### Computed density, volume per atom and net spin moment per atom of crystals of three elements

For 14 crystals of three elements, we calculated density, volume per atom and net spin moment per atom with PBE as implemented in SIESTA, and the results are collected below.

| crystal | structure | density (g/cm³) | volume per atom (Å³) | net moment per atom (μB) |
|---|---|---|---|---|
| KMnF3 | cubic perovskite | 3.341 | 15.01 | 0.000 |
| Mn2ZnO4 | I4_1/amd | 5.081 | 11.17 | 0.000 |
| Hf3MoSi4 | Pm | 9.335 | 16.54 | 0.065 |
| LaTiO3 | P3m1 | 5.755 | 13.55 | 0.200 |
| NiAgO2 | P6_3/mmc | 7.052 | 11.69 | 0.232 |
| VSO | Cmmm | 4.091 | 13.40 | 0.319 |
| NbVO4 | Pbcn | 5.265 | 10.93 | 0.333 |
| SrFeO3 | cubic perovskite | 5.556 | 11.44 | 0.704 |
| BaFeO3 | cubic perovskite | 6.449 | 12.42 | 0.736 |
| MgCo2O3 | Cmc2_1 | 4.543 | 11.59 | 1.000 |
| Co2NiCu | Cmmm | 8.906 | 11.19 | 1.006 |
| MnFeNi2 | P4mm | 8.570 | 11.05 | 1.102 |
| MnHgS2 | P-4m2 | 5.576 | 23.80 | 1.248 |
| MnCdS2 | R3m | 3.977 | 24.16 | 1.250 |

For MgCo2O3 the net spin moment per atom is 1.000 μB, for Co2NiCu it is 1.006 μB, which is nearly the same. The density, however, is 4.543 g/cm³ for MgCo2O3 and 8.906 g/cm³ for Co2NiCu. There is no obvious pattern linking the net spin moment per atom to the density in these results. A mean net spin moment per atom of 0.939 μB holds for the 3 crystals that contain sulfur, while the rest average 0.489 μB.

The volumes here come from PBE, which usually makes them slightly larger than measured and the densities slightly too low.